Crystals that contain oxygen: density, formation energy and effective electron mass

Each row holds one of 10 crystals that contain oxygen, with its density, formation energy and effective electron mass as calculated by LDA in CP2K.

| crystal | structure | density (g/cm³) | formation energy (eV/atom) | electron mass (mₑ) |
|---|---|---|---|---|
| YInCO | P6_3mc | 6.4 | -1.252 | 0.3 |
| Ge3SO6 | Cmcm | 4.1 | -1.349 | 0.6 |
| In4GeO8 | C2/m | 6.5 | -1.724 | 0.2 |
| Na2ZnSnO4 | P-1 | 5.6 | -1.840 | 0.3 |
| KCdCO3F | P-6m2 | 4.1 | -1.909 | 0.4 |
| P3H5O10 | P-1 | 2.7 | -1.924 | 0.6 |
| MgZnO2 | P3m1 | 4.3 | -2.189 | 0.3 |
| AlGaIn2O6 | R3 | 6.6 | -2.219 | 0.2 |
| ScInO3 | C2/m | 5.6 | -2.792 | 0.4 |
| YInO3 | R3c | 6.3 | -2.834 | 0.4 |

Across these crystals, the formation energy and the effective electron mass do not relate in any obvious pattern. YInCO has the highest formation energy in the table, at -1.252 eV/atom, and YInO3 has the lowest, at -2.834 eV/atom. With formation energies of -1.909 eV/atom and -1.924 eV/atom, KCdCO3F and P3H5O10 are almost alike in this respect. Their effective electron masses, 0.4 mₑ and 0.6 mₑ, are not.

These results describe crystals that may or may not be made in practice, and some of them exist only on paper.